Listed here are the density of states near the Fermi level, outward shift of the neighbours, defect formation energy and maximum shift of a host atom of 10 point defects in crystals that contain tungsten. All values were obtained from PBEsol calculations run in the unnamed code.

```
crystal,crystal structure,defect,DOS within 0.4 eV of the Fermi level (states/eV per atom),mean outward shift of neighbours (Å),defect formation energy (eV),max. shift of a host atom (Å)
W5Ge3,P6_3/mcm,"W vacancy (8-fold site), cell of 31 atoms",0.65,-0.16,-1.1,0.193
W4Si5Ge3,Cm,"Si-on-Ge antisite (site 1 of 3), cell of 36 atoms",0.17,-0.02,-0.7,0.029
VWN2,Imm2,"W vacancy, cell of 31 atoms",0.31,0.05,0.5,0.088
Ti3Al8W,Amm2,"Al vacancy (next to 8 Al, 2 Ti and 2 W), cell of 35 atoms",0.52,-0.03,1.5,0.108
WSiC2,R3m,"C-on-W antisite, cell of 28 atoms",0.38,-0.24,2.2,0.343
TiTa4Al18W,Cmmm,"Al vacancy (next to 8 Al and 4 Ta), cell of 47 atoms",0.28,-0.06,2.4,0.143
WP2,Cmc2_1,"P vacancy (4-fold site), cell of 35 atoms",0.32,-0.28,2.7,0.291
TiW,P2_1/m,"W vacancy, cell of 31 atoms",1.22,-0.04,3.1,0.405
TaWC,P3m1,"W vacancy, cell of 26 atoms",0.36,0.05,3.5,0.089
NbW3,P4/mmm,"W vacancy (next to 8 W), cell of 31 atoms",0.57,-0.02,4.9,0.022
```

A larger outward shift of the neighbours mostly goes together with a smaller maximum shift of a host atom in this table. An exception is found for the W vacancy in VWN2 and the W vacancy in NbW3: the W vacancy in VWN2 has the larger outward shift of the neighbours of the two (0.05 Å against -0.02 Å), yet its maximum shift of a host atom is larger (0.088 Å against 0.022 Å).

This is also observed for the W vacancy in TiW and the W vacancy in W5Ge3. Here, the W vacancy in TiW is found to have the larger outward shift of the neighbours of the two (-0.04 Å, against -0.16 Å for the W vacancy in W5Ge3), but a maximum shift of a host atom of 0.405 Å, which is larger than the 0.193 Å of the W vacancy in W5Ge3. In terms of maximum shift of a host atom, the W vacancy in TiW comes out on top with 0.405 Å, and the W vacancy in NbW3 at the bottom with 0.022 Å.